**Lattice parameter c, electronic permittivity, lattice parameter b and maximum zone-centre phonon frequency without LO shift of crystals of space group P2**

The table below gives the lattice parameter c, electronic permittivity, lattice parameter b and maximum zone-centre phonon frequency without LO shift of 9 crystals of space group P2. I calculated all values with PBE in VASP.

| crystal | c (Å) | electronic relative permittivity | b (Å) | max. phonon at Γ, no LO shift (cm⁻¹) |
|---|---|---|---|---|
| HfTi3O8 | 5.01 | 6.59 | 5.6297 | 782.55 |
| NaAlMo2O8 | 4.95 | 5.05 | 5.7854 | 868.97 |
| Zr3HfO8 | 5.27 | 4.97 | 5.7967 | 748.14 |
| MgZnW2O8 | 4.98 | 4.81 | 5.7804 | 872.29 |
| HfSn3O8 | 5.29 | 4.69 | 5.8074 | 709.46 |
| HfSiGe2O8 | 4.86 | 4.55 | 5.3177 | 801.26 |
| SiGe2SnO8 | 4.87 | 4.48 | 5.4269 | 774.43 |
| SiGe3O8 | 4.76 | 4.34 | 5.3311 | 786.09 |
| HfSi3O8 | 4.74 | 4.03 | 5.1470 | 860.26 |

The table shows a general trend of higher electronic permittivities in crystals with larger lattice parameters c. Compared with NaAlMo2O8, HfSn3O8 has a larger lattice parameter c, 5.29 Å against 4.95 Å. Its electronic permittivity, however, is lower: 4.69 for HfSn3O8 and 5.05 for NaAlMo2O8. The electronic permittivity is highest for HfTi3O8 and lowest for HfSi3O8, with values of 6.59 and 4.03.